## Poisson's ratio and effective electron mass of crystals of three elements

In the table below, 10 crystals of three elements are listed together with their Poisson's ratio and effective electron mass, which were calculated with LDA using CP2K.

<table>
<tr><th>crystal</th><th>Poisson's ratio</th><th>electron mass (mₑ)</th></tr>
<tr><td>Cd2TeSe (P-4m2)</td><td>0.36</td><td>0.037</td></tr>
<tr><td>ZnHgS2 (P6_3mc)</td><td>0.35</td><td>0.053</td></tr>
<tr><td>InAlN2 (P3m1)</td><td>0.30</td><td>0.161</td></tr>
<tr><td>GeSnS2 (Pm)</td><td>0.25</td><td>0.213</td></tr>
<tr><td>RbKTe (half-Heusler)</td><td>0.32</td><td>0.283</td></tr>
<tr><td>MgSnO3 (R-3)</td><td>0.27</td><td>0.285</td></tr>
<tr><td>GaAlP2 (R3m)</td><td>0.25</td><td>0.316</td></tr>
<tr><td>Al2AsP (R3m)</td><td>0.26</td><td>0.323</td></tr>
<tr><td>Al2SbAs (Pmn2_1)</td><td>0.26</td><td>0.349</td></tr>
<tr><td>Al4As3P (Amm2)</td><td>0.26</td><td>0.358</td></tr>
</table>

The mean Poisson's ratio is 0.26 among the 3 crystals that contain phosphorus and 0.30 among those that do not. As a rule, the crystals with the larger effective electron mass are those with the lower Poisson's ratio. This does not hold for Al2AsP and GeSnS2. The effective electron mass of Al2AsP is larger (0.323 mₑ against 0.213 mₑ), but its Poisson's ratio is higher (0.26 against 0.25).